# Crystals of space group P4_2/mnm: Poisson's ratio and elastic constant C12

The table below gives the Poisson's ratio and elastic constant C12 of 8 crystals of space group P4_2/mnm, calculated with PBEsol in Quantum ESPRESSO.

```
crystal  Poisson's ratio  C12 (GPa)
CdO                 0.43         80
MgS                 0.43         50
ZnO                 0.39        104
ZnSe                0.37         54
SnO2                0.30        162
MgP2O6              0.26        213
MgAs2O6             0.26        171
BeO                 0.24        139
```

Crystals with a higher elastic constant C12 tend, on the whole, to have a lower Poisson's ratio. MgP2O6 and BeO illustrate an exception: the elastic constant C12 of MgP2O6 (213 GPa) is higher than that of BeO (139 GPa), but the Poisson's ratio of MgP2O6 (0.26) is higher than that of BeO (0.24). Of the crystals listed, MgP2O6 has the highest elastic constant C12, at 213 GPa, and MgS the lowest elastic constant C12, at 50 GPa.